### Calculated mean nearest-neighbour distance and density of crystals of space group Pm-3m

Calculated values of the mean nearest-neighbour distance and density for 12 crystals of space group Pm-3m are summarized below. The calculations used r2SCAN+D4 as implemented in VASP. Only the mean atomic mass is not a computed quantity here, as it is determined by the formula.

```
crystal  mean nearest-neighbour distance (Å)  mean atomic mass (u)  density (g/cm³)
In                                     3.032                 114.8            6.838
Na3TeF                                 2.516                  43.1            3.569
Rb3TeF                                 2.982                  80.6            4.005
Se                                     2.800                  79.0            5.972
Ba3MgO4                                2.670                  62.5            5.454
Bi                                     3.241                 209.0           10.193
Sb                                     3.072                 121.8            6.976
K4ICl3                                 3.262                  48.7            2.330
BaMg3O4                                2.377                  34.3            4.239
S                                      2.559                  32.1            3.176
Si                                     2.516                  28.1            2.929
As                                     2.693                  74.9            6.371
```

The values of the mean nearest-neighbour distance span a range between BaMg3O4, at 2.377 Å, and K4ICl3, at 3.262 Å. In general, the mean nearest-neighbour distance is larger where the mean atomic mass is higher, with some exceptions. Rb3TeF runs against this trend. Its mean atomic mass is higher than that of K4ICl3 (80.6 u against 48.7 u), yet its mean nearest-neighbour distance is smaller (2.982 Å against 3.262 Å).